Table of surface energy and mean nearest-neighbour distance for films that contain magnesium

This file holds surface energy and mean nearest-neighbour distance for 9 films that contain magnesium. The values come from SevenNet-l3i5 calculations run in SevenNet.

```
crystal          crystal structure    film  surface energy (J/m²)  mean nearest-neighbour distance (Å)
Mg2ZnO3(010)                  C2/m   4.5 Å                   1.83                                 2.03
MgZnCdO3(11-20)               P3m1   4.7 Å                   1.20                                 1.95
MgIr2Si(110)               Heusler   8.4 Å                   1.08                                 2.50
MgNi(110)                CsCl type   6.4 Å                   1.06                                 2.58
MgZn2O3(010)                  Imm2  19.6 Å                   0.89                                 1.97
MgRuN2(11-20)                  R3m   4.9 Å                   0.67                                 1.88
Mg3Ag(0001)               P6_3/mmc   7.3 Å                   0.51                                 2.98
SrMgF4(010)                 Cmc2_1  14.7 Å                   0.39                                 2.07
MgZnSe2(10-10)              P6_3mc   3.5 Å                   0.31                                 2.44
```

Knowing the surface energy of a crystal here does not help predict its mean nearest-neighbour distance. Mean surface energy: 1.31 J/m² for the 3 crystals that contain oxygen, 0.67 J/m² for the others.